### Table of density and mean nearest-neighbour distance, crystals that contain tin

Calculations with PBE in VASP 6.6.1 were carried out for 11 crystals that contain tin. The table gives the resulting density and mean nearest-neighbour distance. The column for mean atomic mass requires no calculation of the kind described above. It is determined by the formula.

```
crystal,structure,mean atomic mass (u),density (g/cm³),mean nearest-neighbour distance (Å)
Hf2Ge3SnN8,Pm,58,6.44,1.9198
Ba2Sn2N3F3,Cm,61,5.85,2.2774
Ge4SnTe5,I4/mmm,105,6.11,2.9777
Si3Ge2Sn3,R3m,73,4.48,2.5515
Sn4Pb2Se3S3,Pm,102,6.18,2.8922
AuHgSn8,C222,135,8.19,2.9314
GaCu6Sn,P-3m1,71,8.64,2.6031
Si3Ge2SnC2,Cmm2,47,4.64,2.0952
Zn2SnO3,Imm2,50,5.68,2.0593
Zr5SnN8,F-43m,49,5.93,2.1421
HfCdAu2Sn2,R3m,154,10.81,2.8190
```

The largest mean nearest-neighbour distance in the table belongs to Ge4SnTe5, at 2.9777 Å. The smallest belongs to Hf2Ge3SnN8, at 1.9198 Å. In most cases, a crystal with a larger mean nearest-neighbour distance also has a higher mean atomic mass.

Ge4SnTe5 and HfCdAu2Sn2 run against this tendency. Ge4SnTe5 has the larger mean nearest-neighbour distance of the two (2.9777 Å against 2.8190 Å), yet its mean atomic mass is lower (105 u against 154 u). The comparison of Si3Ge2SnC2 with Hf2Ge3SnN8 gives one more exception. Si3Ge2SnC2 has the larger mean nearest-neighbour distance (2.0952 Å, against 1.9198 Å for Hf2Ge3SnN8), while its mean atomic mass of 47 u is nonetheless lower than the 58 u found for Hf2Ge3SnN8.